For 14 crystals that contain germanium, densities of states near the Fermi level were computed with rSCAN, using GPAW 26.7.0, and are collected below. Structures were relaxed beforehand with PBEsol. Mean atomic mass comes from the chemical formula, not from the calculations.

```
crystal            mean atomic mass (u)  DOS within 0.2 eV of the Fermi level (states/eV per atom)
NiIrSiGe (P4mm)                    87.9                                                       0.36
Ni2Pt2Si3Ge (Pm)                   83.1                                                       0.23
V6GeSn (P-6m2)                     62.1                                                       1.09
Pt2SiGe (Pmn2_1)                  122.7                                                       0.22
Si4Ge3C (Amm2)                     42.8                                                       0.09
NiPtGe (P6_3/mmc)                 108.8                                                       0.56
GeTeSe4 (Cmmm)                     86.0                                                       0.54
Pd2Ge (P6_3/mmc)                   95.2                                                       0.47
SiGeSn2 (Cm)                       84.5                                                       0.37
NiIrGe (P6_3/mmc)                 107.8                                                       0.50
Ta2NbGe6 (C222)                    99.0                                                       0.38
HfAgGe (I4/mmm)                   119.7                                                       0.24
PtGe2 (Pnnm)                      113.4                                                       0.33
LaRhGe3 (I4mm)                     91.9                                                       0.31
```

Looking down the density of states near the Fermi level column, the values run from 0.09 states/eV per atom for Si4Ge3C to 1.09 states/eV per atom for V6GeSn. For this set, mean atomic mass shows no obvious dependence on density of states near the Fermi level. Mean density of states near the Fermi level: 0.25 states/eV per atom for the 5 crystals that contain silicon, 0.49 states/eV per atom for all others.